Table of gap between filled and empty levels and maximum atomic spin moment for point defects in crystals that contain nitrogen

The following table gathers 21 point defects in crystals that contain nitrogen, together with their gap between filled and empty levels and maximum atomic spin moment as calculated at the r2SCAN level in VASP. The crystal structures used here had been relaxed beforehand with PBEsol.

```
crystal     crystal structure                                                               defect  gap between filled and empty levels (eV)  max. spin moment of an atom (μB)
Si2N2O                 Cmc2_1                                         Si vacancy, cell of 29 atoms                                      0.65                              0.64
Sc2Al3GaN6                 Cm                           Sc vacancy (site 1 of 2), cell of 35 atoms                                      0.35                              0.54
AlIn5N6                    R3                           In vacancy (site 1 of 3), cell of 23 atoms                                      0.16                              0.53
Al5InN6                    Cm                           Al vacancy (site 3 of 5), cell of 23 atoms                                      0.12                              0.52
AlBN2                    P3m1  B vacancy, −1% biaxial strain in the (0001) plane, cell of 35 atoms                                      0.08                              0.49
Sc2GaN3                  P3m1                           Sc vacancy (site 2 of 4), cell of 35 atoms                                      0.00                              0.48
Ge3Sn3N8                   R3                                            C-doped, cell of 28 atoms                                      0.97                              0.41
Si2GeN4                    Cc                                            C-doped, cell of 28 atoms                                      1.63                              0.38
Li2SnN2                 P-3m1                                     N interstitial, cell of 31 atoms                                      0.59                              0.35
Li3N                   P6/mmm                           Li vacancy (2-fold site), cell of 31 atoms                                      0.27                              0.35
Y2ScAlN4                  R3m                                            C-doped, cell of 32 atoms                                      0.31                              0.31
MgGeN2                   P3m1                                           Ga-doped, cell of 36 atoms                                      0.00                              0.27
NaNO3                    R-3c                                           Si-doped, cell of 30 atoms                                      0.12                              0.25
ScAlIn2N4                C2/m                                         Sc vacancy, cell of 31 atoms                                      0.00                              0.23
SiGe2Sn3N8                 Pm                                           In-doped, cell of 28 atoms                                      0.00                              0.21
YAl2N3                 Cmc2_1                                                               25% Zn                                      0.00                              0.21
AlN                  wurtzite                                           Sn-doped, cell of 36 atoms                                      0.12                              0.18
Mg2SiGeN4                  Pc                                           Ga-doped, cell of 32 atoms                                      0.00                              0.16
LiMgN                    Pnma                                  Li-on-Mg antisite, cell of 24 atoms                                      0.00                              0.14
MgSiN2                 Pna2_1                                                               25% Al                                      0.00                              0.13
Ge3N4                   I-43d                                            B-doped, cell of 28 atoms                                      0.00                              0.08
```

As for the maximum atomic spin moment, the two ends of the range are marked by the Si vacancy in Si2N2O with 0.64 μB and by B-doped Ge3N4 with 0.08 μB. Crystals with a larger maximum atomic spin moment tend to have a larger gap between filled and empty levels as well. You can see an exception in the Sc vacancy in Sc2GaN3 and Si-doped NaNO3: the Sc vacancy in Sc2GaN3 has the larger maximum atomic spin moment of the two, 0.48 μB compared with 0.25 μB, and still its gap between filled and empty levels (0.00 eV) is smaller than that of Si-doped NaNO3 (0.12 eV). Compare also the B vacancy in AlBN2 with C-doped Y2ScAlN4. Although the B vacancy in AlBN2 has the larger maximum atomic spin moment, 0.49 μB as opposed to 0.31 μB, the gap between filled and empty levels of the B vacancy in AlBN2 is smaller: 0.08 eV against 0.31 eV for C-doped Y2ScAlN4. Grouping the crystals gives the following means for the maximum atomic spin moment: 0.18 μB for the 4 that contain magnesium, and 0.36 μB for the remainder.